VASP calculations with LAK supplied the band gaps of the 11 crystals that contain lutetium tabulated below. All structures were first relaxed with PBE. The column of mean atomic masses is taken from the formulas and not from the calculations.

| crystal | mean atomic mass (u) | band gap (eV) |
|---|---|---|
| LuYAl2O6 (P-3m1) | 41.38 | 4.571 |
| LuInSi2O7 (C2) | 41.63 | 4.065 |
| LuCo3B2 (P6/mmm) | 62.23 | 0.000 |
| La3LuO6 (Cm) | 68.77 | 4.397 |
| LuTaO4 (P-4m2) | 69.99 | 3.126 |
| LuTaO4 (I-4m2) | 69.99 | 3.272 |
| CaLu2S4 (spinel) | 74.04 | 3.364 |
| LuZrNbAl (Pmm2) | 96.52 | 0.000 |
| Lu6CdAu (Pm-3) | 169.90 | 0.000 |
| Lu6InAu (Pm-3) | 170.20 | 0.000 |
| Lu6AuHg (Pm-3) | 180.92 | 0.000 |

A larger band gap goes, on the whole, with a lower mean atomic mass. Compared with LuCo3B2, CaLu2S4 has a larger band gap, 3.364 eV against 0.000 eV. Even so, its mean atomic mass of 74.04 u is higher than that of LuCo3B2, 62.23 u. A mean band gap of 3.886 eV holds for the 5 crystals that contain oxygen. For the remaining crystals it is 0.561 eV.